Density and mean nearest-neighbour distance of crystals of space group P2_1/c: calculated values

For 17 crystals of space group P2_1/c, the density and mean nearest-neighbour distance were computed with SevenNet-l3i5 in SevenNet, and the results appear in the table. No calculation was needed for the mean atomic mass, which followed from each formula.

| crystal | mean atomic mass (u) | density (g/cm³) | mean nearest-neighbour distance (Å) |
|---|---|---|---|
| Ba2CoH6O6 | 29.0 | 4.343 | 1.28 |
| TiSiO4 | 23.3 | 4.177 | 1.81 |
| ZnSiN2 | 30.4 | 4.527 | 1.81 |
| HfSiO4 | 45.1 | 7.380 | 1.84 |
| GeTe2O6 | 47.1 | 5.003 | 1.91 |
| TiO2 | 26.6 | 4.449 | 1.92 |
| HfGeO4 | 52.5 | 7.809 | 1.94 |
| HfVO4 | 48.9 | 7.058 | 1.97 |
| TcO2 | 43.0 | 6.591 | 1.98 |
| HfSnO4 | 60.2 | 7.881 | 2.09 |
| LiLa2TaO6 | 56.2 | 7.002 | 2.10 |
| FeAsS | 54.3 | 6.225 | 2.26 |
| IrP2 | 84.7 | 9.097 | 2.27 |
| FeAsSe | 69.9 | 7.266 | 2.34 |
| CdNiSb4 | 109.7 | 7.290 | 2.63 |
| IrBi2 | 203.4 | 13.140 | 2.76 |
| Na2ZnTe2 | 73.3 | 3.970 | 2.85 |

Crystals with a larger mean nearest-neighbour distance mostly had a higher mean atomic mass as well. A counterexample came from TiO2 and ZnSiN2: with 1.92 Å the mean nearest-neighbour distance of TiO2 was larger than the 1.81 Å of ZnSiN2, but its mean atomic mass of 26.6 u was lower than 30.4 u.

TcO2 and GeTe2O6 likewise went against the trend. With 1.98 Å, TcO2 had a larger mean nearest-neighbour distance than GeTe2O6 with 1.91 Å, while the mean atomic mass of TcO2, 43.0 u, was lower than that of GeTe2O6, 47.1 u. No crystal in the table exceeded the mean nearest-neighbour distance of Na2ZnTe2, which came to 2.85 Å, and none fell below the 1.28 Å of Ba2CoH6O6. The series HfSiO4 1.84 Å, HfGeO4 1.94 Å, HfSnO4 2.09 Å replaced one element by the next one down its group, and the mean nearest-neighbour distance rose with each step.